**Calculated density and band gap for crystals of space group Pm that contain arsenic**

Here we compare density and band gap for 9 crystals of space group Pm that contain arsenic. The values come from calculations with r2SCAN, run in the unnamed plane-wave code.

| crystal | density (g/cm³) | band gap (eV) |
|---|---|---|
| Al4Ga2In2As5N3 | 4.970 | 0.0 |
| Si5SnAs8 | 4.239 | 0.0 |
| Zr2AsP3S12 | 2.679 | 1.7 |
| AlGa3SbAsP2 | 4.479 | 0.6 |
| AlGaCd2As2S2 | 4.653 | 1.4 |
| Ga3InAs2P2 | 4.876 | 1.0 |
| Li6AsPO8 | 2.870 | 5.6 |
| Zr2SbAs3S12 | 2.887 | 1.2 |
| In6SbAs5 | 5.544 | 0.0 |

Of the crystals listed, 4 contain phosphorus. On average their band gap is 2.2 eV, against 0.5 eV for the rest. Band gap and density tend to move in opposite directions. Where the band gap is larger, the density is mostly lower. Not every crystal fits. Ga3InAs2P2 has a larger band gap than Si5SnAs8 (1.0 eV against 0.0 eV), but a higher density (4.876 g/cm³ against 4.239 g/cm³).